For 7 elemental crystals, the volume per atom and density of states near the Fermi level were calculated with HSE03 using VASP 6.6.1 and are given below.

| crystal | volume per atom (Å³) | DOS within 0.2 eV of the Fermi level (states/eV per atom) |
|---|---|---|
| Li (bcc) | 20.57 | 0.4 |
| Li (hcp) | 20.50 | 0.4 |
| Li (R-3m) | 20.48 | 0.4 |
| Li (fcc) | 20.44 | 0.4 |
| Cu (bcc) | 12.02 | 0.3 |
| Cu (hcp) | 12.02 | 0.3 |
| Cu (fcc) | 11.94 | 0.2 |

At the extremes of volume per atom lie Li (bcc), with 20.57 Å³, and Cu (fcc), with 11.94 Å³. In most cases, the volume per atom is larger where the density of states near the Fermi level is higher. Averaged over the 4 crystals that contain lithium, the volume per atom is 20.50 Å³. The remaining crystals average 11.99 Å³.